Calculated substitution energy, density of states near the Fermi level and distance to the site's neighbours of niobium-doped crystals that contain carbon

Here we look at 16 niobium-doped crystals that contain carbon. For each one, the substitution energy, density of states near the Fermi level and distance to the site's neighbours were calculated with r2SCAN, using the unnamed plane-wave code.

```json
[
  {"crystal": "Ti6Ga2C", "crystal structure": "P4/mmm", "defect": "Nb-doped, cell of 36 atoms", "substitution energy (eV)": 0.05, "DOS within 0.4 eV of the Fermi level (states/eV per atom)": 0.922, "mean distance to neighbours (Å)": 2.87},
  {"crystal": "Sc2C", "crystal structure": "CdI2 type", "defect": "Nb-doped, cell of 27 atoms", "substitution energy (eV)": 0.38, "DOS within 0.4 eV of the Fermi level (states/eV per atom)": 0.771, "mean distance to neighbours (Å)": 2.11},
  {"crystal": "Ti3AlC", "crystal structure": "Pm-3m", "defect": "Nb-doped, cell of 40 atoms", "substitution energy (eV)": 0.65, "DOS within 0.4 eV of the Fermi level (states/eV per atom)": 0.659, "mean distance to neighbours (Å)": 2.16},
  {"crystal": "GaMo2C", "crystal structure": "P6_3/mmc", "defect": "Nb-doped, cell of 32 atoms", "substitution energy (eV)": -0.99, "DOS within 0.4 eV of the Fermi level (states/eV per atom)": 0.553, "mean distance to neighbours (Å)": 2.16},
  {"crystal": "ZrHf2C2", "crystal structure": "R-3m", "defect": "Nb-doped, cell of 35 atoms", "substitution energy (eV)": 0.45, "DOS within 0.4 eV of the Fermi level (states/eV per atom)": 0.455, "mean distance to neighbours (Å)": 2.33},
  {"crystal": "HfMoC2", "crystal structure": "P-3m1", "defect": "Nb-doped, cell of 36 atoms", "substitution energy (eV)": 0.72, "DOS within 0.4 eV of the Fermi level (states/eV per atom)": 0.385, "mean distance to neighbours (Å)": 2.30},
  {"crystal": "TiTa3C3", "crystal structure": "R3m", "defect": "Nb-doped, cell of 28 atoms", "substitution energy (eV)": 0.05, "DOS within 0.4 eV of the Fermi level (states/eV per atom)": 0.383, "mean distance to neighbours (Å)": 2.25},
  {"crystal": "HfTi2CN2", "crystal structure": "Imm2", "defect": "Nb-doped, cell of 30 atoms", "substitution energy (eV)": 1.21, "DOS within 0.4 eV of the Fermi level (states/eV per atom)": 0.340, "mean distance to neighbours (Å)": 2.22},
  {"crystal": "TiTaCN", "crystal structure": "R3m", "defect": "Nb-doped, cell of 28 atoms", "substitution energy (eV)": 0.03, "DOS within 0.4 eV of the Fermi level (states/eV per atom)": 0.317, "mean distance to neighbours (Å)": 2.22},
  {"crystal": "Ti2CN", "crystal structure": "P4/mmm", "defect": "Nb-doped, cell of 32 atoms", "substitution energy (eV)": 1.29, "DOS within 0.4 eV of the Fermi level (states/eV per atom)": 0.303, "mean distance to neighbours (Å)": 2.18},
  {"crystal": "Ti3Ta3Al2C4", "crystal structure": "P-3m1", "defect": "Nb-doped, cell of 48 atoms", "substitution energy (eV)": 0.15, "DOS within 0.4 eV of the Fermi level (states/eV per atom)": 0.297, "mean distance to neighbours (Å)": 2.24},
  {"crystal": "TiTa3C4", "crystal structure": "Pmmm", "defect": "Nb-doped, cell of 32 atoms", "substitution energy (eV)": 0.11, "DOS within 0.4 eV of the Fermi level (states/eV per atom)": 0.293, "mean distance to neighbours (Å)": 2.24},
  {"crystal": "HfTa2C3", "crystal structure": "Immm", "defect": "Nb-doped, cell of 30 atoms", "substitution energy (eV)": 0.11, "DOS within 0.4 eV of the Fermi level (states/eV per atom)": 0.261, "mean distance to neighbours (Å)": 2.27},
  {"crystal": "Zr5C3N2", "crystal structure": "R-3m", "defect": "Nb-doped, cell of 30 atoms", "substitution energy (eV)": 1.30, "DOS within 0.4 eV of the Fermi level (states/eV per atom)": 0.242, "mean distance to neighbours (Å)": 2.28},
  {"crystal": "YTaC2", "crystal structure": "R-3m", "defect": "Nb-doped, cell of 28 atoms", "substitution energy (eV)": 0.29, "DOS within 0.4 eV of the Fermi level (states/eV per atom)": 0.165, "mean distance to neighbours (Å)": 2.27},
  {"crystal": "Hf4TiC5", "crystal structure": "R-3m", "defect": "Nb-doped, cell of 30 atoms", "substitution energy (eV)": 0.56, "DOS within 0.4 eV of the Fermi level (states/eV per atom)": 0.146, "mean distance to neighbours (Å)": 2.26}
]
```

The substitution energy ranges from −0.99 eV for Nb-doped GaMo2C up to 1.30 eV for Nb-doped Zr5C3N2. Sorting the table by substitution energy does not put the density of states near the Fermi level into any recognisable order. Splitting the table in two is useful here: the 4 crystals that contain nitrogen average 0.96 eV in substitution energy, and the others average 0.21 eV.

All defects here are neutral. Their energies refer to atoms exchanged with the pure elements.